So far, 10 crystals of space group P2/c that contain oxygen have been calculated with PET-OMat-S in UPET 0.3.1, and their mean nearest-neighbour distance, lattice parameter c and lattice parameter b are listed in the table. Only the mean atomic mass does not come from the calculations, since it follows directly from the formula.

```
crystal  mean nearest-neighbour distance (Å)  mean atomic mass (u)  c (Å)   b (Å)
NiWO4                                  1.917                    51   5.03  5.7243
MgWO4                                  1.919                    45   5.05  5.7446
WGeO4                                  1.902                    53   5.06  7.1104
PtWO4                                  1.938                    74   5.11  6.0761
ScTaO4                                 1.970                    48   5.16  5.7483
TaInO4                                 1.982                    60   5.22  5.8822
DyTaO4                                 1.991                    68   5.34  5.5272
NdTaO4                                 2.009                    65   5.47  5.6703
LaTaO4                                 2.017                    64   5.51  5.7765
ZrTiO4                                 1.966                    34   5.83  5.5362
```

Where the lattice parameter c is larger, the mean nearest-neighbour distance is usually larger too. For ZrTiO4 and DyTaO4, things go the other way: ZrTiO4 leads in lattice parameter c with 5.83 Å against 5.34 Å, but its mean nearest-neighbour distance is smaller, at 1.966 Å compared with 1.991 Å. Ranked by lattice parameter c, ZrTiO4 stands at the top with 5.83 Å and NiWO4 at the bottom with 5.03 Å.